# Crystals that contain lead: volume per atom and band gap

For 13 crystals that contain lead, the table lists volume per atom and band gap as calculated at the vdW-DF-cx level in SIESTA. Note on the table: the mean atomic mass is taken from the formula and is not a calculated quantity.

```
crystal,structure,mean atomic mass (u),volume per atom (Å³),band gap (eV)
ZnPb2Te3,P-3m1,144,30.561,0.00
In4SiPb,R3m,116,27.406,0.00
BaNb2PbO6,Fm-3m,63,13.545,0.00
GePb4C,P3m1,152,27.384,0.00
GePbSeS,R3m,98,24.542,0.24
Pb8SeS7,P2/m,123,26.778,0.40
PbS,rock salt,120,26.497,0.43
Pb5Te2S3,R-3m,139,29.430,0.52
PbSnS2,Pmc2_1,98,25.183,0.84
PbF4,I4/mmm,57,15.456,1.43
PbSb2O6,P-31m,61,15.224,1.68
TaPb2BiO6,R-3,90,15.112,1.90
HfSnPb2O6,C2/m,81,13.912,2.28
```

I see a general tendency for volume per atom and mean atomic mass to increase together. PbF4 goes against this. Its volume per atom is larger than that of HfSnPb2O6 (15.456 Å³ against 13.912 Å³), yet its mean atomic mass is lower (57 u against 81 u). I find a mean volume per atom of 14.448 Å³ for the 4 crystals that contain oxygen and of 25.915 Å³ for the remainder. The volume per atom ranges from 13.545 Å³ for BaNb2PbO6 to 30.561 Å³ for ZnPb2Te3.